What follows are the calculated maximum atomic spin moment and degree of spin polarisation near the Fermi level of 10 crystals of space group Pmm2. The method was r2SCAN, and the program was VASP 6.6.1. A separate method, PBEsol, was used to relax the structures first. The calculations did not produce the mean atomic mass. It follows from the formula of each crystal.

```
crystal      max. spin moment of an atom (μB)  mean atomic mass (u)  degree of spin polarisation (%)
ScTiSb2O6                                 0.5                    43                               70
TiFeSb2O6                                 3.6                    44                               83
Co2NiRh                                   2.0                    70                               49
Mn2Ni4PdPt                                3.8                    81                               26
MnFeCo2Pd4                                4.0                    82                               55
BaCrTeS                                   3.8                    87                              100
CoAg3                                     2.1                    96                               33
Fe2Ni2PdPt3                               3.4                   115                               46
Ag3Ir                                     0.7                   129                                6
MnCoPt6                                   4.0                   161                               16
```

BaCrTeS has the highest degree of spin polarisation near the Fermi level in the table. The lowest belongs to Ag3Ir. As a rule, the degree of spin polarisation near the Fermi level is lower where the mean atomic mass is higher. Compare BaCrTeS with Co2NiRh. The mean atomic mass is 87 u for BaCrTeS and 70 u for Co2NiRh. The degree of spin polarisation near the Fermi level is 100 % for BaCrTeS and 49 % for Co2NiRh. So BaCrTeS has the higher mean atomic mass but the higher degree of spin polarisation near the Fermi level. On average, the degree of spin polarisation near the Fermi level is 29 % for the 3 crystals that contain platinum. For the rest, it is 57 %.